Calculations with r2SCAN in the unnamed code give the substitution energy and change in volume per atom for each of the 7 gallium-doped crystals that contain germanium in the table.

```
crystal    crystal structure                      defect  substitution energy (eV)  change in volume (%)
TiSiGe                  F222  Ga-doped, cell of 36 atoms                      0.22                   0.6
Si2Ge                     Cm  Ga-doped, cell of 24 atoms                      0.43                   0.6
V3Ge                   Pm-3n  Ga-doped, cell of 32 atoms                      0.70                   0.2
MgGeP2                Pna2_1  Ga-doped, cell of 32 atoms                      0.32                   0.1
Ti4Co7Ge6              Im-3m  Ga-doped, cell of 34 atoms                      0.07                   0.0
WMoSi2Ge2               Cmmm  Ga-doped, cell of 36 atoms                     -0.24                   0.0
WSiGe                     Cm  Ga-doped, cell of 45 atoms                     -0.38                   0.0
```

Crystals with a higher substitution energy tend to have a larger change in volume per atom as well, though not without exception. The trend does not hold for Ga-doped V3Ge and Ga-doped TiSiGe. Although Ga-doped V3Ge has the higher substitution energy, 0.70 eV compared with 0.22 eV, its change in volume per atom of 0.2 % is smaller than that of Ga-doped TiSiGe, 0.6 %. A mean substitution energy of 0.01 eV is found for the 4 crystals that contain silicon, against 0.36 eV for the remaining ones. Of the crystals in the table, Ga-doped V3Ge has the highest substitution energy (0.70 eV) and Ga-doped WSiGe has the lowest substitution energy (-0.38 eV).